Table of bulk modulus and minimum optical phonon frequency for crystals that contain cobalt

We calculate the bulk modulus and minimum optical phonon frequency of 7 crystals that contain cobalt. We use PBE and run the calculations in the unnamed code. The table below shows the results. We list the mean atomic mass for comparison. It comes from the formula, not from the calculations.

\begin{tabular}{lrrr}
\hline
crystal & mean atomic mass (u) & bulk modulus (GPa) & min. optical phonon at Γ (cm⁻¹) \\
\hline
CoAuSn8 (C222) & 120.6 & 55.15 & 42.0 \\
Al2In2CoAu (R-3m) & 89.9 & 73.37 & 70.4 \\
CoNiF4 (Cmmm) & 32.3 & 104.78 & 80.4 \\
CoAuSe2C2 (Pc) & 73.0 & 111.07 & 94.9 \\
La2FeCoSi2 (P-4m2) & 74.8 & 56.13 & 96.4 \\
Ti3Co2NiSi3 (Amm2) & 44.9 & 181.82 & 112.0 \\
MnCoNi6 (P4/mmm) & 58.3 & 187.60 & 152.8 \\
\hline
\end{tabular}

CoAuSn8 shows the lowest minimum optical phonon frequency, 42.0 cm⁻¹. MnCoNi6 shows the highest, 152.8 cm⁻¹. The table shows a trend. The minimum optical phonon frequency is usually higher in crystals whose bulk modulus is higher. An exception is CoNiF4 against La2FeCoSi2. Its bulk modulus is higher (104.78 GPa against 56.13 GPa), yet its minimum optical phonon frequency is lower (80.4 cm⁻¹ against 96.4 cm⁻¹). CoAuSn8 and La2FeCoSi2 match closely in bulk modulus, at 55.15 GPa and 56.13 GPa. In minimum optical phonon frequency they differ clearly, with 42.0 cm⁻¹ and 96.4 cm⁻¹. Group the crystals. Those that contain gold (3 of them) average 69.1 cm⁻¹ in minimum optical phonon frequency. The remaining ones average 110.4 cm⁻¹.

Not every crystal here is known to be makeable. These calculations do not settle that, and some crystals exist only on paper.